**Crystals that contain sulfur: calculated band gaps**

The values below are band gaps of 14 crystals that contain sulfur, computed with PBE as implemented in VASP. The crystal structures were relaxed beforehand with a different method, PBEsol. Mean atomic masses are taken from the formulas, while all other values are calculated.

```
crystal   structure  mean atomic mass (u)  band gap (eV)
BaTaS3     P6_3/mmc                  82.9           0.00
SrScCuS3       Cmcm                  48.7           0.88
Pb3SeS2       P-3m1                 127.4           0.27
GaCuSeS      P4/mmm                  61.1           0.00
AlBiS3       P2_1/m                  66.4           1.46
Na2S3        Cmc2_1                  28.4           1.21
NbAgS3          R3c                  59.4           0.24
GeSnSeS         R3m                  75.6           0.17
Zr2SN          R-3m                  57.1           0.00
NaS       CsCl type                  27.5           0.00
CuSbS2       Pmn2_1                  62.4           0.00
VIn2CS        P-6m2                  64.9           0.00
Sc2CS          P3m1                  33.5           1.26
Cd5HgS6        P3m1                  79.6           0.74
```

Across the table, knowing the band gap of a crystal says little about its mean atomic mass. Compared with measurement, PBE usually gives smaller band gaps.